## Minimum direct gaps across crystals that contain sulfur, as calculated

GPAW 26.7.0 calculations at the PBE level supplied the minimum direct gaps of the 20 crystals that contain sulfur collected here. All geometries had first been relaxed with PBE+D3(BJ), a different method from the one used here. One column stands apart: the mean atomic mass follows from the composition, not from the calculations.

```
crystal	mean atomic mass (u)	minimum direct gap (eV)
TiS3 (P2_1/m)	36.01	0.30
ZrHfSe2S2 (Cm)	81.96	0.45
TiSnS4 (P-3m1)	49.14	0.57
Ga2InSe2S (Cm)	74.04	0.79
Mo4Te2Se5S (Pm)	88.83	1.00
GaInS2 (P-3m1)	62.17	1.00
W4Se7S (P3m1)	110.02	1.09
W2Se3S (P2/m)	106.11	1.14
ZrPtS4 (P3m1)	69.09	1.15
W2MoSe3S3 (Cm)	88.52	1.25
Sn3SeS5 (R3)	66.16	1.30
WMoS4 (Pmma)	68.01	1.43
SnS2 (P6_3mc)	60.94	1.44
ZrSnS4 (P-3m1)	56.36	1.44
WMoS4 (C2/m)	68.01	1.55
WMoS4 (Cm)	68.01	1.58
GaS (P6_3/mmc)	50.89	1.68
SnS2 (CdI2 type)	60.94	1.71
WSeS (P6_3mc)	98.29	1.73
WS2 (R3m)	82.65	1.92
```

Knowing the minimum direct gap of a crystal here says little about its mean atomic mass. No other crystal in the table reaches the minimum direct gap of WS2, 1.92 eV, and none falls below that of TiS3, 0.30 eV.